All values of ionisation energy and electron affinity in this table come from PBEsol calculations performed with VASP on 14 films with (001) faces that contain nitrogen.

```
crystal	crystal structure	film	ionisation energy (eV)	electron affinity (eV)
AlNO4(001)	P2_1	7.9 Å	8.20	6.4
SiGeN2O(001)	P2_1	19.2 Å	6.54	3.7
TiMoN2O2(001)	C2/m	6.3 Å	6.37	5.0
SiN2(001)	Pa-3	11.1 Å	5.87	2.6
YWN3(001)	C2/c	8.7 Å	5.63	4.0
AlN(001)	rock salt	8.1 Å	4.89	1.5
Ta3N5(001)	–	10 Å, Ta at the surface	4.76	3.6
Ta2NbN5(001)	–	10 Å, Nb at the surface	4.64	3.5
ScGaN2(001)	Fd-3m	8.7 Å	4.28	3.0
ScInN2(001)	I4_1/amd	9.1 Å	3.88	3.7
ScAlN2(001)	I4_1/amd	6.3 Å	3.85	2.4
LuN(001)	rock salt	7.0 Å	3.31	3.1
Sc2AlN3(001)	I4/mmm	6.5 Å	3.02	2.4
Li4HN(001)	I4_1/a	9.8 Å	2.44	1.4
```

Crystals with a higher ionisation energy tend to have a larger electron affinity as well. Compared with ScInN2(001), SiN2(001) has a higher ionisation energy (5.87 eV vs. 3.88 eV) and still a smaller electron affinity (2.6 eV vs. 3.7 eV), contrary to the trend.

Splitting the table into the 3 crystals that contain oxygen and the rest gives mean values of ionisation energy of 7.04 eV and 4.23 eV, respectively. The lowest ionisation energy is found for Li4HN(001) (2.44 eV), the highest ionisation energy for AlNO4(001) (8.20 eV).